Using the unnamed code with HSE06+D3(BJ), we computed the minimum direct gaps of 15 crystals that contain nitrogen. The table gives the values. Structure relaxation had been done in advance, with PBEsol. The mean atomic mass needed no calculation beyond the formula.

```
crystal	structure	mean atomic mass (u)	minimum direct gap (eV)
Lu3InN4	C2/m	87	2.4
ScInN2	P3m1	47	2.2
InAlN2	P3m1	42	1.7
Sc3Ga2InN6	Cm	39	2.6
SiGeSnN4	P2_1/m	39	3.2
Sc3InN4	R-3m	38	2.8
Sc4InN5	C2/m	36	2.4
Sc3GaN4	R-3m	33	2.8
Al3InN4	C2/m	31	4.4
GaAlN2	P3m1	31	4.1
Mg4Si2GeSnN8	P1	29	4.2
TiSiN2O	Cc	24	3.8
AlN	NiAs type	20	6.6
AlN	wurtzite	20	5.5
AlN	rock salt	20	7.2
```

The minimum direct gap was largest for AlN (rock salt) (7.2 eV) and smallest for InAlN2 (1.7 eV). The minimum direct gap and the mean atomic mass mostly moved in opposite directions: where the minimum direct gap was larger, the mean atomic mass was usually lower. The trend did not hold for SiGeSnN4 and Sc4InN5: SiGeSnN4 had the larger minimum direct gap (3.2 eV, against 2.4 eV for Sc4InN5), but its mean atomic mass, 39 u, was higher than that of Sc4InN5, 36 u. Averaged over the 7 crystals that contain indium, the minimum direct gap was 2.6 eV. For the remaining crystals the mean was 4.7 eV.